Crystals of space group Pm that contain germanium compared by lattice parameter b, formation energy and volume per atom

The table below lists 16 crystals of space group Pm that contain germanium with their lattice parameter b, formation energy and volume per atom, all of them calculated with PBE in the unnamed plane-wave code.

| crystal | b (Å) | formation energy (eV/atom) | volume per atom (Å³) |
|---|---|---|---|
| Zr3HfSi3Ge | 3.8271 | -0.87 | 17.91 |
| SiGe5P8 | 3.8029 | 0.19 | 23.32 |
| Co2Pd2SiGe | 3.7864 | -0.37 | 13.17 |
| ZrHfTi2Si3Ge | 3.7493 | -0.76 | 16.58 |
| PdPt3Si2Ge2 | 3.6697 | -0.54 | 16.09 |
| Si5GeP8 | 3.6057 | 0.02 | 20.69 |
| Pd3PtSi2Ge2 | 3.6010 | -0.51 | 15.92 |
| Pd2Pt2Si3Ge | 3.5890 | -0.58 | 15.62 |
| Hf5GeN8 | 3.5040 | -1.19 | 15.60 |
| Co2PdPtSi2Ge2 | 3.4899 | -0.45 | 14.19 |
| Ni3PdSi2Ge2 | 3.4373 | -0.41 | 13.73 |
| Ni2Pd2Si3Ge | 3.3807 | -0.43 | 14.09 |
| Ni4Si3Ge | 3.3783 | -0.45 | 12.60 |
| Ge5SnN8 | 3.1702 | 0.10 | 13.41 |
| SiGe5N8 | 3.0811 | -0.17 | 12.36 |
| SiGe2SnO8 | 2.9420 | -1.77 | 9.97 |

Zr3HfSi3Ge comes out with the largest lattice parameter b in the table, 3.8271 Å, while SiGe2SnO8 has the smallest, 2.9420 Å. There is a tendency here: where the volume per atom is larger, the lattice parameter b is usually larger too.

The tendency does not hold for every pair. Pd2Pt2Si3Ge has the larger volume per atom (15.62 Å³ against 13.17 Å³ for Co2Pd2SiGe), yet its lattice parameter b of 3.5890 Å is smaller than that of Co2Pd2SiGe, at 3.7864 Å. If you split the table, the 3 crystals that contain nitrogen come to a mean lattice parameter b of 3.2518 Å, and the rest to 3.5584 Å.